Mean nearest-neighbour distance, elastic constant C12 and formation energy of crystals with the half-Heusler structure that contain gold

This screening covered 6 crystals with the half-Heusler structure that contain gold. Their mean nearest-neighbour distance, elastic constant C12 and formation energy were computed with PBE in GPAW 26.7.0 and are collected in the table.

<table>
<tr><th>crystal</th><th>mean nearest-neighbour distance (Å)</th><th>C12 (GPa)</th><th>formation energy (eV/atom)</th></tr>
<tr><td>AlGaAu</td><td>2.6483</td><td>78</td><td>-0.3347</td></tr>
<tr><td>MgAuSn</td><td>2.8164</td><td>54</td><td>-0.4574</td></tr>
<tr><td>ScAuSn</td><td>2.8175</td><td>69</td><td>-0.7830</td></tr>
<tr><td>ZnAlAu</td><td>2.6341</td><td>86</td><td>-0.2898</td></tr>
<tr><td>LuAuSn</td><td>2.8831</td><td>63</td><td>-0.7922</td></tr>
<tr><td>GaAuSi</td><td>2.6497</td><td>77</td><td>0.0640</td></tr>
</table>

Sorting the table by mean nearest-neighbour distance shows the elastic constant C12 mostly decreasing as the mean nearest-neighbour distance increases. The trend has exceptions. ScAuSn has a larger mean nearest-neighbour distance than MgAuSn (2.8175 Å against 2.8164 Å), yet its elastic constant C12, 69 GPa, is higher than that of MgAuSn, 54 GPa. Mean elastic constant C12: 62 GPa for the 3 crystals that contain tin, 80 GPa for all others.